## Crystals that contain cadmium: calculated band gaps

I calculated the band gaps of 13 crystals that contain cadmium with WC in FLEUR MaX-R8.1 and list the results in the table below. For the crystal structures, I relied on a prior relaxation performed with PBE. The mean atomic mass in the table is not a result of the calculations but follows directly from each formula.

| crystal | band gap (eV) | mean atomic mass (u) |
|---|---|---|
| CdPb2Se3 (P-3m1) | 0.472 | 127 |
| Cd3CoCu3Ag (P4mm) | 0.000 | 87 |
| SrCd2P2 (P-3m1) | 0.583 | 75 |
| CdPbTe2 (R-3m) | 0.000 | 144 |
| La2CdPb (Amm2) | 0.000 | 149 |
| CdHg2Te3 (P3m1) | 0.000 | 149 |
| Cd4SiSnO8 (F-43m) | 0.347 | 52 |
| MgGa4CdO8 (F-43m) | 2.065 | 39 |
| HfCdO3 (R32) | 2.166 | 68 |
| ZnAl4CdO8 (F-43m) | 3.017 | 30 |
| LiMgCd (half-Heusler) | 0.000 | 48 |
| MgCdTe2 (I-42d) | 1.329 | 98 |
| Li6CdCl8 (Fm-3m) | 4.046 | 29 |

In general, the band gap is smaller where the mean atomic mass is higher, although the trend is not strict. Compare MgCdTe2 and LiMgCd. The mean atomic mass of MgCdTe2 is higher (98 u against 48 u), but its band gap is larger (1.329 eV against 0.000 eV), contrary to the tendency.